We calculate the densities of 11 crystals of two elements with LDA in SIESTA, and the following table reports the results. Unlike the other columns, the mean atomic mass requires no calculation, since the formula determines it.

\begin{tabular}{lrrr}
\hline
crystal & structure & density (g/cm³) & mean atomic mass (u) \\
\hline
ZrCo2 & cubic Laves & 9.1 & 69.70 \\
WC & WC type & 16.0 & 97.93 \\
Li2I3 & R-3c & 4.8 & 78.92 \\
Ag4Ru & I4/m & 11.4 & 106.51 \\
SnSe & I4/mmm & 6.3 & 98.84 \\
MoPb2 & P6\_222 & 13.2 & 170.12 \\
GeO2 & P6\_3/mmc & 2.8 & 34.88 \\
Al2S3 & P-3m1 & 2.8 & 30.03 \\
Ge3N4 & P6\_3/m & 5.3 & 39.13 \\
Si3Sn2 & Imm2 & 4.3 & 64.33 \\
GeC & P6\_3/mmc & 4.5 & 42.32 \\
\hline
\end{tabular}

The density and the mean atomic mass largely move together: where the density is higher, the mean atomic mass is usually higher too. One exception concerns WC and Ag4Ru: WC has the higher density, 16.0 g/cm³ compared with 11.4 g/cm³, but its mean atomic mass, 97.93 u, is lower than the 106.51 u of Ag4Ru. The heavier atoms of Ag4Ru would by themselves make it denser than WC. The room they take up reverses this: the volume per atom is 15.562 Å³ for Ag4Ru and 10.156 Å³ for WC.